The table lists the lattice parameter b and Poisson's ratio of 7 crystals of space group P2_1/c that contain oxygen. All values were calculated with PBEsol in VASP.

```
crystal     b (Å)  Poisson's ratio
KAuO2      4.0297           0.3290
TiO2       4.8666           0.2794
SrMgO4     4.9370           0.3008
CaMgO4     5.0133           0.3341
HfO2       5.1567           0.2795
ZrO2       5.2152           0.2838
BaLa2ZrO6  5.5307           0.2989
```

The lattice parameter b and the Poisson's ratio showed no clear relation in this table.